**Mean nearest-neighbour distance and layer spacing for sheets that contain tin**

Here are mean nearest-neighbour distance and layer spacing for 13 sheets that contain tin. The calculations used MACE-MPA-0+D3(BJ) and were carried out in MACE 0.3.16.

| crystal | form | mean nearest-neighbour distance (Å) | layer spacing (Å) |
|---|---|---|---|
| SiSnCS | parallel, Sn over Sn | 1.9990 | 7.5506 |
| BaSnF4 | 2 layers | 2.3512 | 10.5860 |
| TiSn2S6 | 2 layers | 2.5002 | 5.4683 |
| GeSnSe2S2 | 2 layers | 2.5159 | 5.8877 |
| HfSn4S10 | 2 layers | 2.5669 | 5.5723 |
| SnS2 | turned 180°, S over S | 2.5790 | 6.3453 |
| Sn3Se2S4 | 2 layers | 2.5998 | 5.7246 |
| HfSnSe2S2 | 2 layers | 2.6013 | 5.8386 |
| SnSeS | 3 layers | 2.6302 | 5.9592 |
| Sn4Se5S3 | 2 layers | 2.6395 | 5.9152 |
| Sn2Se3S | 2 layers | 2.6569 | 5.9889 |
| SnSe2 | 5 layers | 2.7214 | 6.1193 |
| SnPbI6 | 2 layers | 2.9447 | 6.6594 |

The layer spacing ranges from 5.4683 Å for TiSn2S6 to 10.5860 Å for BaSnF4. The mean nearest-neighbour distances and the layer spacings in this table are not clearly related. The mean layer spacing is 6.0251 Å for the 10 crystals that contain sulfur. For the remaining crystals it is 7.7882 Å.